For 12 crystals that contain gold, the Fermi velocity and density of states near the Fermi level were calculated with PBE in FLEUR. The values are given below. Prior to these calculations, all structures had been relaxed with LDA. Unlike the other columns, the mean atomic mass is fixed by the formula.

```
crystal             mean Fermi velocity (×10⁵ m/s)  DOS within 0.2 eV of the Fermi level (states/eV per atom)  mean atomic mass (u)
Ca2AgAu (Heusler)                            6.662                                                      0.645                    96
Mg2AgAu (Heusler)                           12.925                                                      0.259                    88
Cd2AgAu (Heusler)                           14.827                                                      0.238                   132
ZnAu (R-3m)                                 10.779                                                      0.303                   131
Au2BrCl (R-3m)                               4.121                                                      0.323                   127
AgAuSb2 (Cmmm)                              12.173                                                      0.389                   137
Ag3Au (Cmmm)                                12.130                                                      0.274                   130
AgAu2Sn (P-6m2)                              7.852                                                      0.495                   155
AuHgPd2 (Heusler)                            8.143                                                      0.289                   153
MnAu (CsCl type)                             5.959                                                      0.636                   126
Ag3Au (Cu3Au type)                          10.897                                                      0.255                   130
Au3Sn (P-6m2)                               11.397                                                      0.315                   177
```

Fermi velocity: maximum for Cd2AgAu (14.827 ×10⁵ m/s), minimum for Au2BrCl (4.121 ×10⁵ m/s). Where the density of states near the Fermi level is higher, the Fermi velocity is mostly lower. An exception is AgAuSb2: its density of states near the Fermi level is higher than that of AuHgPd2 (0.389 states/eV per atom against 0.289 states/eV per atom), yet its Fermi velocity is higher (12.173 ×10⁵ m/s against 8.143 ×10⁵ m/s). Averaged over the 7 crystals that contain silver, the Fermi velocity is 11.067 ×10⁵ m/s. Over the remaining crystals it is 8.080 ×10⁵ m/s.